We calculated the maximum atomic spin moments of 15 crystals that contain zinc. The method was r2SCAN. The calculations ran in VASP. The atomic positions and cells had already been relaxed with PBE+U. Unlike the other values, the mean atomic mass is fixed by the formula.

| crystal | mean atomic mass (u) | max. spin moment of an atom (μB) |
|---|---|---|
| VZn2P2O9 (I4cm) | 27.7 | 1.1 |
| ZnAlFeO4 (Imma) | 30.3 | 4.1 |
| Mn5ZnO8 (F-43m) | 33.4 | 4.4 |
| VZnFeO4 (Cmcm) | 33.7 | 3.6 |
| ZnNi2O4 (I4_1/a) | 35.3 | 0.9 |
| K2Mn4Zn2O7 (P4_2/mnm) | 36.0 | 4.4 |
| ZnCdFe4O8 (Pmmn) | 37.8 | 4.1 |
| MgZn8FeO10 (P1) | 38.2 | 3.7 |
| MnZn7Co2O10 (P3m1) | 39.5 | 4.4 |
| Zn4FeO5 (P1) | 39.7 | 3.7 |
| Zn4CoO5 (P3m1) | 40.0 | 2.6 |
| Zn4CdNi3O8 (P3m1) | 42.4 | 1.7 |
| MnZnSnO4 (Pnma) | 43.3 | 4.5 |
| Rb2Zn2CoO4 (C2/c) | 47.2 | 2.6 |
| Ta2ZnNi3O9 (P3c1) | 49.8 | 1.7 |

No crystal in the table has a maximum atomic spin moment above that of MnZnSnO4, which is 4.5 μB. No crystal has one below that of ZnNi2O4, which is 0.9 μB. For these crystals, knowing the mean atomic mass does not help to guess the maximum atomic spin moment. The mean atomic mass of MnZn7Co2O10 is 39.5 u, close to the 40.0 u of Zn4CoO5. Yet the maximum atomic spin moment of MnZn7Co2O10 is 4.4 μB, while that of Zn4CoO5 is 2.6 μB.